# Table of change in volume per atom and density of states near the Fermi level for zirconium-doped crystals

Each row holds one of 12 zirconium-doped crystals. The columns give change in volume per atom and density of states near the Fermi level. The values come from calculations with r2SCAN in VASP.

```
crystal     crystal structure                      defect  change in volume (%)  DOS within 0.4 eV of the Fermi level (states/eV per atom)
NbAl5                    R-3c  Zr-doped, cell of 36 atoms                  1.36                                                        0.4
NbCr2             cubic Laves  Zr-doped, cell of 24 atoms                  1.03                                                        1.0
NbSi2                  P6_422  Zr-doped, cell of 27 atoms                  1.41                                                        0.3
Ti7Nb3Si6               P-62m  Zr-doped, cell of 32 atoms                  1.03                                                        0.7
SrAg2                    Imma  Zr-doped, cell of 24 atoms                 -3.12                                                        0.5
Ti3NbAl2C2               P3m1  Zr-doped, cell of 32 atoms                  1.30                                                        0.4
HfAl2                P6_3/mmc  Zr-doped, cell of 36 atoms                  0.26                                                        0.3
TaV2              cubic Laves  Zr-doped, cell of 24 atoms                  1.18                                                        1.4
Ti3CN2                  P-3m1  Zr-doped, cell of 24 atoms                  2.50                                                        0.4
W                         bcc  Zr-doped, cell of 32 atoms                  0.76                                                        0.4
Au5Sn                     R32  Zr-doped, cell of 24 atoms                 -0.31                                                        0.3
HfTaNbC3                 P3m1  Zr-doped, cell of 24 atoms                  1.24                                                        0.3
```

The change in volume per atom ranges from -3.12 % for Zr-doped SrAg2 to 2.50 % for Zr-doped Ti3CN2. The density of states near the Fermi level does not follow the change in volume per atom in any clear way here. The mean change in volume per atom is 1.68 % for crystals that contain carbon. There are 3 of them. The remaining crystals average 0.40 %.